Calculated values of band gaps for 6 crystals that contain germanium follow. Method: PW91, program: PySCF. All geometries come from a prior relaxation with PBE. The mean atomic mass is derived from the composition alone, not from the calculations.

| crystal | structure | band gap (eV) | mean atomic mass (u) |
|---|---|---|---|
| GeSeS | Cc | 1.923 | 61 |
| Ge6Te3Se2S | C2/m | 0.315 | 84 |
| K2Hg3Ge2S8 | C2 | 1.508 | 72 |
| Ta2NbGe6 | C222 | 0.000 | 99 |
| Ge2SnTe3 | Cm | 0.221 | 108 |
| WMoSi2Ge2 | Amm2 | 0.000 | 80 |

As a rule, the entries with higher mean atomic masses show smaller band gaps. Counterexample: Ge2SnTe3, mean atomic mass 108 u, band gap 0.221 eV, against WMoSi2Ge2, mean atomic mass 80 u, band gap 0.000 eV. The mean atomic mass is higher for Ge2SnTe3, the band gap larger.